Calculated band gap, ionisation energy and electron affinity across films that contain germanium

GPAW 26.7.0 was used to compute the band gap, ionisation energy and electron affinity of 20 films that contain germanium with PBE0@PBE. The table collects the results. These calculations start from structures that were already relaxed with PBEsol.

```
crystal,crystal structure,film,band gap (eV),ionisation energy (eV),electron affinity (eV)
GeTe(11-20),R3m,4.2 Å,1.445,4.955,3.510
Mg2Ge(111),–,"11 Å, Mg at the surface",1.531,3.877,2.345
Ge3TeSeS(11-20),P3m1,5.9 Å,1.591,5.310,3.719
Ge2TeS(010),Cm,8.0 Å,1.794,5.327,3.533
Si2Ge3Sn(010),Imm2,"12.1 Å, H-capped",1.875,4.836,2.961
Si3GeSn2(100),I-4m2,"8.3 Å, H-capped",2.149,5.164,3.015
Si3Ge2(001),C2/m,"16.0 Å, H-capped",2.162,5.344,3.182
Si5Ge(010),Imm2,"11.6 Å, H-capped",2.187,5.247,3.059
SiGe(010),Ama2,"11.1 Å, H-capped",2.382,5.461,3.079
Si3Ge(001),P2/m,"6.7 Å, H-capped",2.395,5.334,2.939
MgGeSe3(11-20),R3c,6.6 Å,2.894,6.874,3.980
In2Ge2O7(110),C2/m,5.2 Å,4.111,9.225,5.114
GeSnO4(100),P-42_1m,6.9 Å,4.119,9.729,5.609
MgGeN2(010),Pna2_1,13.3 Å,4.229,6.780,2.552
Al4GeO8(001),C2/m,22.7 Å,4.680,8.356,3.676
SiGeN2O(100),P2_1,4.8 Å,4.859,8.230,3.372
MgGeO3(001),C2/c,10.2 Å,5.177,8.095,2.918
SiGeO4(001),P2_1/c,7.0 Å,5.610,8.913,3.303
Al2Ge2O7(001),C2/c,4.6 Å,5.873,8.388,2.514
ZrGeO4(001),–,"10 Å, O at the surface",6.622,9.190,2.568
```

Crystals with a larger band gap mostly have a higher ionisation energy as well. The rule is not strict, though. Not every crystal fits. MgGeO3(001) has a larger band gap than In2Ge2O7(110), 5.177 eV against 4.111 eV. Yet its ionisation energy is lower, 8.095 eV against 9.225 eV. ZrGeO4(001) has the largest band gap in the table, at 6.622 eV. GeTe(11-20) has the smallest, at 1.445 eV. Split the table in two. The 8 crystals that contain oxygen average 5.131 eV in band gap, the rest 2.220 eV.